Listed below are 11 single layers with their electron affinity, band gap and ionisation energy, calculated in SIESTA 5.4.2 at the PBE+D3 level.

| crystal | electron affinity (eV) | band gap (eV) | ionisation energy (eV) |
|---|---|---|---|
| Sb2S3 | 5.1 | 0.77 | 5.88 |
| InAgI4 | 4.9 | 0.70 | 5.57 |
| Sb2Se3 | 4.5 | 0.85 | 5.34 |
| Bi2Te2Se | 4.5 | 0.96 | 5.44 |
| ZnGa2Se4 | 4.2 | 0.48 | 4.68 |
| BP | 4.2 | 0.93 | 5.11 |
| Sb2Te3 | 4.1 | 0.79 | 4.92 |
| Sb2Te2Se | 4.1 | 0.91 | 5.03 |
| GaS | 3.5 | 2.59 | 6.11 |
| AlN | 2.3 | 3.15 | 5.45 |
| BN | 1.4 | 4.55 | 5.93 |

In most cases, a larger band gap goes with a smaller electron affinity. Compared with Sb2Te3, Bi2Te2Se has a larger band gap (0.96 eV against 0.79 eV) but an electron affinity that is larger (4.5 eV against 4.1 eV). This pair runs against the tendency.

Likewise, Sb2S3 has a larger band gap than ZnGa2Se4 (0.77 eV against 0.48 eV) and still shows a larger electron affinity (5.1 eV against 4.2 eV). The band gap ranges from 0.48 eV for ZnGa2Se4 to 4.55 eV for BN.